For this table we took 7 point defects in crystals that contain selenium and ran HSE03 calculations in VASP to get their maximum gap near the Fermi level and maximum atomic spin moment. We did not relax the structures in these runs. That had been done beforehand with r2SCAN.

| crystal | crystal structure | defect | max. gap near the Fermi level (eV) | max. spin moment of an atom (μB) |
|---|---|---|---|---|
| Mg3HgSe2S2 | P3m1 | 12.5% As | 1.3 | 0.31 |
| ZrHfSe4 | – | Zr vacancy, sheet, cell of 23 atoms | 0.9 | 0.31 |
| ZnHgSeS | P3m1 | Cu-doped, cell of 36 atoms | 0.6 | 0.26 |
| MgZnSe2 | P3m1 | Sb-doped, cell of 36 atoms | 1.5 | 0.25 |
| MgCdSeS | P3m1 | Mg vacancy, cell of 35 atoms | 2.1 | 0.20 |
| GaInSe2 | – | Ga vacancy, sheet, cell of 47 atoms | 1.5 | 0.12 |
| Sr3Te2Se | P-6m2 | Se vacancy, cell of 23 atoms | 1.7 | 0.00 |

For maximum gap near the Fermi level, the range ran from 0.6 eV for Cu-doped ZnHgSeS up to 2.1 eV for the Mg vacancy in MgCdSeS. We saw maximum gap near the Fermi level run against maximum atomic spin moment in the main, so that a larger maximum atomic spin moment usually went with a smaller maximum gap near the Fermi level. Take Mg3HgSe2S2 with 12.5% As and Cu-doped ZnHgSeS. Mg3HgSe2S2 with 12.5% As had a larger maximum atomic spin moment (0.31 μB vs. 0.26 μB) but a larger maximum gap near the Fermi level (1.3 eV vs. 0.6 eV), which went against the trend.